The table lists the elastic constant C12, volume per atom, longitudinal speed of sound and elastic constant C44 of 14 crystals of the Cu3Au type, calculated with r2SCAN in VASP.

```
crystal	C12 (GPa)	volume per atom (Å³)	longitudinal speed of sound (km/s)	C44 (GPa)
YTl3	45.07	26.543	2.660	20.90
Mg3Sb	33.98	22.347	4.559	23.06
CeSn3	50.59	25.846	3.777	41.73
CaTl3	29.54	28.136	2.400	17.90
TaCd3	88.53	19.377	4.070	67.63
InAu3	121.08	18.428	3.050	16.87
LaGe3	50.14	21.875	4.334	47.39
InPd3	147.39	16.061	4.420	69.43
La3Pb	32.26	32.833	2.991	26.14
PtRu3	220.62	13.966	6.327	243.08
Cu3Au	140.35	13.064	4.381	74.60
MgGa3	46.18	17.824	3.700	13.79
TaRu3	241.94	14.571	5.916	183.18
Pt3Sn	185.78	16.354	4.181	74.61
```

Crystals with larger volumes per atom mostly have lower elastic constants C12. The trend does not always hold. CeSn3 has a larger volume per atom than MgGa3 (25.846 Å³ against 17.824 Å³), yet its elastic constant C12 is higher: 50.59 GPa compared with 46.18 GPa. TaRu3 and Cu3Au also run against the trend. The volume per atom of TaRu3 is larger (14.571 Å³ against 13.064 Å³), but the elastic constant C12 of TaRu3, 241.94 GPa, is higher than the 140.35 GPa found for Cu3Au.